### Calculated change in volume per atom and distance to the site's neighbours for point defects in crystals that contain copper

Using the unnamed code at the r2SCAN level, we computed the change in volume per atom and distance to the site's neighbours of 17 point defects in crystals that contain copper. The table collects these results.

```
crystal      crystal structure                      defect  change in volume (%)  mean distance to neighbours (Å)
Cu2HgSnTe4               I-42m                      25% Pb                 9.744                           3.0988
Cu2BiSbS4               Pmn2_1  Pb-doped, cell of 32 atoms                 1.260                           2.7647
ZnCuAgSnTe4                I-4  Au-doped, cell of 40 atoms                −0.080                           2.7298
GaCuSe2                  I-42d  Tl-doped, cell of 32 atoms                 2.119                           2.6612
NiCu2Ag                 P2_1/m                    12.5% Li                 0.463                           2.5761
Al4Cu15                 P4/mmm                      25% Zn                −0.279                           2.5705
ZnCu2GeS4                I-42m                    12.5% Cl                 3.754                           2.5393
SrCu4As2                  R-3m                       25% S                 1.373                           2.5347
SrCuAs                P6_3/mmc  Zn-doped, cell of 24 atoms                 0.959                           2.4739
CrCuS2                     R3m  Ni-doped, cell of 28 atoms                −0.511                           2.4722
Cu2ZnSnSe4               I-42m                    12.5% Ge                −0.069                           2.4653
CuSbS2                    Pnma  Ti-doped, cell of 32 atoms                 0.198                           2.4168
Cu3N                 ReO3 type   S-doped, cell of 32 atoms                 0.346                           2.3701
CoCu2SnS4                I-42m  Cr-doped, cell of 32 atoms                 1.040                           2.3674
Cu2SnS3                     Cc                      25% Zn                 3.797                           2.3597
MgCu2O3                   Pmmn                     16.7% F                 3.991                           2.2524
CuCSN                      R3m  Ge-doped, cell of 52 atoms                 1.252                           1.6729
```

Of the crystals in the table, Cu2HgSnTe4 with 25% Pb has the largest change in volume per atom, 9.744 %, and Ni-doped CrCuS2 has the smallest, −0.511 %. For these crystals, the distance to the site's neighbours and the change in volume per atom appear to vary independently of each other.